Using the unnamed code with HSE06, the net spin moments per atom were calculated for 10 crystals that contain phosphorus. The table below shows what came out. Before these calculations, the crystal structures had been relaxed with rVV10. The mean atomic mass is given for reference. It follows from the formula and is not something the calculations produce.

| crystal | structure | net moment per atom (μB) | mean atomic mass (u) |
|---|---|---|---|
| Mn2PBr | P3m1 | 0.000 | 55.2 |
| VFeP2S6 | C2 | 0.100 | 36.1 |
| NiPS4 | C2/m | 0.167 | 36.3 |
| CoPS3 | C2/m | 0.200 | 37.2 |
| CrPS4 | C2/m | 0.500 | 35.2 |
| CrPS3 | C2/m | 0.579 | 35.8 |
| MnPS4 | C2/m | 0.667 | 35.7 |
| Fe2P2Se3S3 | Cm | 0.800 | 50.7 |
| FePS3 | C2/m | 0.800 | 36.6 |
| MnPS3 | C2/m | 1.000 | 36.4 |

Of all the crystals in the table, MnPS3 has the largest net spin moment per atom, at 1.000 μB, and Mn2PBr has the smallest net spin moment per atom, at 0.000 μB. The mean atomic mass and the net spin moment per atom show no clear connection in these results. CrPS3 and MnPS3 have nearly the same mean atomic mass, 35.8 u and 36.4 u, but their net spin moment per atom differs clearly: 0.579 μB against 1.000 μB.